Density and mean nearest-neighbour distance for a set of crystals of space group P3m1

In this exercise we work with 8 crystals of space group P3m1, whose density and mean nearest-neighbour distance were computed at the LDA level in CP2K. Only the mean atomic mass was obtained without calculation, simply from the formula.

| crystal | mean atomic mass (u) | density (g/cm³) | mean nearest-neighbour distance (Å) |
|---|---|---|---|
| TiC | 29.94 | 4.6 | 2.018 |
| TiGe3O8 | 32.81 | 2.6 | 1.706 |
| ZrTiS4 | 44.56 | 3.8 | 2.459 |
| ZrSnS4 | 56.36 | 4.4 | 2.541 |
| Ge15Pb | 81.04 | 5.9 | 2.433 |
| Cu2IBr | 83.47 | 5.8 | 2.451 |
| SnPbSeS | 109.24 | 6.9 | 2.781 |
| GaGe2BiTe5 | 118.00 | 7.1 | 2.898 |

If the rows are compared pairwise, the one with the larger mean nearest-neighbour distance usually also has the higher mean atomic mass. Compare ZrTiS4 with Ge15Pb. With 2.459 Å against 2.433 Å, ZrTiS4 has the larger mean nearest-neighbour distance, and still its mean atomic mass is lower: 44.56 u against 81.04 u.

Another exception appears with ZrSnS4 and Cu2IBr: ZrSnS4 has the larger mean nearest-neighbour distance (2.541 Å against 2.451 Å), yet its mean atomic mass is lower than that of Cu2IBr (56.36 u against 83.47 u). At the top of the range stands GaGe2BiTe5, with a mean nearest-neighbour distance of 2.898 Å. At the bottom stands TiGe3O8, with 1.706 Å. Similar mean nearest-neighbour distance does not guarantee similar mean atomic mass, as ZrTiS4 (2.459 Å, 44.56 u) and Ge15Pb (2.433 Å, 81.04 u) show.

Keep in mind that LDA usually underestimates volumes slightly, so the densities come out slightly too high.